## Crystals of space group Cm, calculated band gap, effective electron mass and formation energy

This table holds calculated band gap, effective electron mass and formation energy for 11 crystals of space group Cm. The method is PBE, and the program is SIESTA.

| crystal | band gap (eV) | electron mass (mₑ) | formation energy (eV/atom) |
|---|---|---|---|
| YGa2InN4 | 0.574 | 0.10 | −0.462 |
| Zn3Cd5Te8 | 0.684 | 0.06 | −0.372 |
| GaInS3 | 0.730 | 0.17 | −0.584 |
| Bi2Sb2PClO4 | 0.798 | 0.36 | −0.874 |
| Al5InAs3P3 | 1.235 | 0.35 | −0.495 |
| ZrWN2O2 | 1.246 | 1.56 | −1.883 |
| GaInBN3 | 1.315 | 0.23 | −0.249 |
| MgZnGe2O6 | 1.694 | 0.29 | −1.797 |
| Mg3Zn3Al3GaO12 | 2.486 | 0.29 | −2.298 |
| Cs2NaLiH4O4 | 2.719 | 0.50 | −1.431 |
| Lu2AlGaO6 | 2.991 | 0.37 | −2.960 |

The largest effective electron mass belongs to ZrWN2O2 (1.56 mₑ), the smallest to Zn3Cd5Te8 (0.06 mₑ). As effective electron mass rises, formation energy mostly falls.

Cs2NaLiH4O4 and Mg3Zn3Al3GaO12 break the pattern. The effective electron mass of Cs2NaLiH4O4 is larger (0.50 mₑ against 0.29 mₑ), but its formation energy is higher (−1.431 eV/atom against −2.298 eV/atom). The 6 entries that contain oxygen average 0.56 mₑ in effective electron mass, against 0.18 mₑ for all other entries.